## Maximum zone-centre phonon frequency without LO shift, elastic constant C44 and Poisson's ratio of crystals that contain tungsten

For 9 crystals that contain tungsten, the table gives the maximum zone-centre phonon frequency without LO shift, elastic constant C44 and Poisson's ratio. These values come from calculations with PBEsol, carried out in the unnamed plane-wave code.

```
crystal	max. phonon at Γ, no LO shift (cm⁻¹)	C44 (GPa)	Poisson's ratio
Ti3Ru2W (P4/mmm)	348.5	92.9	0.309
WSiGe (P3_212)	359.4	122.6	0.244
Ti2AlW (P4/mmm)	315.4	87.7	0.279
V2W (cubic Laves)	458.8	96.2	0.323
NiW3 (Cu3Au type)	227.2	163.6	0.359
TaWC (R3m)	694.0	46.0	0.350
Ir3Ru3W2 (P-6m2)	249.5	202.7	0.246
TaWMo2 (Heusler)	236.1	105.5	0.304
WGeC2 (P3m1)	687.8	62.1	0.300
```

The Poisson's ratio spans from 0.244 for WSiGe up to 0.359 for NiW3. We see no systematic link between the Poisson's ratio and the elastic constant C44 among these crystals.